Crystals that contain palladium: density, volume per atom and bulk modulus

All entries are calculated values: the density, volume per atom and bulk modulus of 14 crystals that contain palladium, computed with PET-OMat-S using UPET 0.3.1.

| crystal | structure | density (g/cm³) | volume per atom (Å³) | bulk modulus (GPa) |
|---|---|---|---|---|
| FePdB2 | I-4m2 | 8.22 | 9.281 | 217.60 |
| PdPtSi | P-62m | 12.36 | 14.756 | 188.80 |
| Ni2Pd | C2/c | 9.98 | 12.407 | 188.59 |
| NiPdSi | P6_3/mmc | 8.43 | 12.681 | 181.78 |
| Ag2AuPdSn2 | P4/nmm | 10.41 | 20.106 | 81.05 |
| PdSi | CsCl type | 7.82 | 14.276 | 166.01 |
| Ni3Pd3C2 | C2 | 9.27 | 11.624 | 174.27 |
| Na4NiPdAs4 | C2/m | 4.16 | 22.247 | 28.19 |
| Al2PdSi2 | P-3m1 | 4.14 | 17.357 | 88.49 |
| MnNiPdPt | Pmmm | 12.42 | 13.879 | 154.75 |
| Fe3NiPdPt | Pmm2 | 11.20 | 13.041 | 96.74 |
| Ni3Pd3Sn2 | Pmm2 | 10.25 | 14.841 | 151.69 |
| FePd | R-3m | 9.70 | 13.882 | 158.33 |
| PdPtS2 | I4_122 | 7.92 | 19.171 | 102.17 |

A larger volume per atom is, for most entries, accompanied by a lower bulk modulus. Compared with Fe3NiPdPt, PdPtSi combines a larger volume per atom (14.756 Å³ versus 13.041 Å³) with a higher bulk modulus (188.80 GPa versus 96.74 GPa), contrary to the tendency stated above.